## Minimum direct gap, ionisation energy and electron affinity for films with (010) faces

The table lists minimum direct gap, ionisation energy and electron affinity for 13 films with (010) faces, calculated with HSE06@PBE in GPAW 26.7.0. Structures were relaxed beforehand with PBEsol.

\begin{tabular}{lrrrrr}
\hline
crystal & crystal structure & film & minimum direct gap (eV) & ionisation energy (eV) & electron affinity (eV) \\
\hline
AlGa2As3(010) & Imm2 & 6.0 Å & 1.40 & 5.6 & 4.768 \\
AlGa4InAs6(010) & Cm & 6.1 Å & 1.08 & 5.5 & 4.707 \\
GaInN2(010) & Pmc2\_1 & 11.7 Å & 1.43 & 5.9 & 4.434 \\
Al2GaAsP2(010) & Imm2 & 11.7 Å & 2.32 & 5.7 & 4.040 \\
ZnSiS3(010) & Cc & 11.1 Å & 3.17 & 6.7 & 3.924 \\
Si2CN4(010) & P2\_1/m & 6.9 Å & 2.18 & 6.1 & 3.890 \\
GaInAsP(010) & Pm & 10.2 Å & 1.57 & 5.4 & 3.873 \\
Al2GaIn2P5(010) & Cm & 7.9 Å & 2.36 & 5.9 & 3.838 \\
AlGaS3(010) & C2/m & 3.6 Å & 2.55 & 6.4 & 3.816 \\
ZnCd3HgTe5(010) & Cm & 4.5 Å & 2.57 & 5.7 & 3.122 \\
AlBN2(010) & Pmc2\_1 & 15.0 Å & 3.34 & 6.1 & 2.854 \\
CaC2(010) & C2/c & 4.1 Å & 4.99 & 6.7 & 1.908 \\
KCSN(010) & Pbcm & 9.9 Å & 5.34 & 6.7 & 1.319 \\
\hline
\end{tabular}

For the 3 crystals that contain sulfur, the mean ionisation energy comes to 6.6 eV. The remaining crystals give 5.9 eV. A higher ionisation energy tends to go with a larger minimum direct gap. Against this tendency, the ionisation energy of Si2CN4(010) exceeds that of ZnCd3HgTe5(010) (6.1 eV against 5.7 eV), while its minimum direct gap is smaller: 2.18 eV against 2.57 eV.